A computational survey of minimum optical phonon frequency, mean nearest-neighbour distance, maximum zone-centre phonon frequency without LO shift and density in crystals of space group P4/mmm

Using SevenNet at the SevenNet-0 level, I obtained the minimum optical phonon frequency, mean nearest-neighbour distance, maximum zone-centre phonon frequency without LO shift and density for 6 crystals of space group P4/mmm, as tabulated below.

| crystal | min. optical phonon at Γ (cm⁻¹) | mean nearest-neighbour distance (Å) | max. phonon at Γ, no LO shift (cm⁻¹) | density (g/cm³) |
|---|---|---|---|---|
| Mn6InSnC2 | 46.84 | 2.12 | 513 | 8.1 |
| SrCaGe2O6 | 55.03 | 2.06 | 695 | 5.5 |
| KHf2InO6 | −151.39 | 2.21 | 736 | 7.3 |
| BaSrCo2O6 | −282.90 | 2.12 | 367 | 6.0 |
| CaCd2PbO4 | −177.51 | 2.32 | 530 | 7.1 |
| TiNbCo6 | 121.08 | 2.55 | 235 | 8.6 |

The mean nearest-neighbour distance ranges from 2.06 Å for SrCaGe2O6 to 2.55 Å for TiNbCo6. As a rule, though not without exceptions, the crystals with a higher density are also those whose mean nearest-neighbour distance is larger. Compare Mn6InSnC2 and CaCd2PbO4. The density of Mn6InSnC2 is higher (8.1 g/cm³ against 7.1 g/cm³), but its mean nearest-neighbour distance is smaller (2.12 Å against 2.32 Å), contrary to the tendency.

Where a phonon frequency in this table is negative, it represents an imaginary mode. I take this as evidence that the structure is not stable in this form.